The table below covers 10 crystals of space group P4/mmm. The Young's modulus, formation energy, longitudinal speed of sound and elastic constant C11 in it were calculated with PET-OMat-S, using UPET.

```
crystal     Young's modulus (GPa)  formation energy (eV/atom)  longitudinal speed of sound (km/s)  C11 (GPa)
TiAl6W                     198.02                       −0.28                                 6.6      187.7
AlNi6Au                    187.34                       −0.17                                 5.3      234.3
ZrCoSi2                    141.79                       −0.39                                 5.8      184.4
SnPb3Te2S2                  57.45                       −0.36                                 3.3       75.7
Zn2Ru4GeSn                 191.10                       −0.01                                 5.2      268.1
HfZn2Ge                    114.62                       −0.31                                 4.0      165.8
Al4CoPtRu2                 244.27                       −0.75                                 6.0      276.6
HfFePd6                    194.69                       −0.49                                 4.8      235.5
In2Rh                       91.82                       −0.31                                 3.9      146.3
CoCu2Ag                    122.46                        0.18                                 4.6      216.1
```

For elastic constant C11, the two ends are Al4CoPtRu2 at 276.6 GPa and SnPb3Te2S2 at 75.7 GPa. If you sort by elastic constant C11, you'll see that the Young's modulus mostly goes up along with it, so a higher elastic constant C11 tends to come with a higher Young's modulus. Against the trend, AlNi6Au has a higher elastic constant C11 than TiAl6W, 234.3 GPa against 187.7 GPa, and a Young's modulus that is lower, 187.34 GPa against 198.02 GPa.